Calculated values (PBEsol, the unnamed code) of the work function, band gap, surface energy and mean nearest-neighbour distance are tabulated for 11 films with (11-20) faces.

```
crystal           crystal structure   film  work function (eV)  band gap (eV)  surface energy (J/m²)  mean nearest-neighbour distance (Å)
NbN(11-20)                  WC type  5.9 Å               4.052           0.00                    3.2                               2.1029
CoCu2Ag(11-20)                 P3m1  3.9 Å               4.521           0.00                    1.6                               2.4186
ZrNbN2(11-20)                 P-6m2  6.1 Å               3.809           0.00                    2.7                               2.0895
Co6Cu(11-20)                   R-3m  6.1 Å               4.609           0.00                    2.8                               2.3566
Ta2C(11-20)                    R-3m  4.6 Å               3.814           0.00                    3.5                               2.0869
Sc4GaPt3(11-20)                R-3m  6.9 Å               3.735           0.00                    1.3                               2.7246
CuAuPdSn2(11-20)               P3m1  8.9 Å               4.567           0.00                    0.8                               2.6354
W2SiGe(11-20)                 P-6m2  4.7 Å               4.589           0.00                    2.2                               2.4670
GaInP2(11-20)                  R-3m  3.7 Å               4.746           0.00                    0.6                               2.3760
Al3Cu4(11-20)                  R-3m  4.0 Å               4.467           0.00                    1.4                               2.4859
HfTaNbC3(11-20)                P3m1  6.4 Å               3.988           0.00                    3.7                               2.1125
```

As a rule, the surface energy falls as the mean nearest-neighbour distance rises in this table. Against the tendency, the surface energy of Al3Cu4(11-20) is higher than that of GaInP2(11-20) (1.4 J/m² against 0.6 J/m²), although Al3Cu4(11-20) has the larger mean nearest-neighbour distance (2.4859 Å against 2.3760 Å). The mean nearest-neighbour distance ranges from 2.0869 Å for Ta2C(11-20) to 2.7246 Å for Sc4GaPt3(11-20). Co6Cu(11-20) (mean nearest-neighbour distance 2.3566 Å, surface energy 2.8 J/m²) and GaInP2(11-20) (mean nearest-neighbour distance 2.3760 Å, surface energy 0.6 J/m²) match in the one property but not in the other.